## Crystals that contain tin: mean nearest-neighbour distance and formation energy

For 9 crystals that contain tin I computed the mean nearest-neighbour distance and formation energy using SevenNet-0 as implemented in SevenNet. The values are collected below.

```
crystal	mean nearest-neighbour distance (Å)	formation energy (eV/atom)
SiSn (Cm)	2.498	0.1490
Sn2NO (R-3m)	2.489	-0.0471
MgZnSn2As4 (Ama2)	2.539	-0.2456
Au5PdSn6 (P-3m1)	2.845	-0.2512
SnS2 (I4/m)	2.544	-0.3100
Sn4PbTe4Se (I4/mmm)	3.139	-0.3678
TiMo2SnS8 (C2/m)	2.444	-0.7476
Mg2Sn2PbS5 (I4/mmm)	2.629	-0.7776
HfSi2SnO8 (P3)	1.754	-2.5492
```

As far as I can tell, the mean nearest-neighbour distance and the formation energy vary independently in this table. SiSn has the highest formation energy in the table, 0.1490 eV/atom, and HfSi2SnO8 the lowest, -2.5492 eV/atom.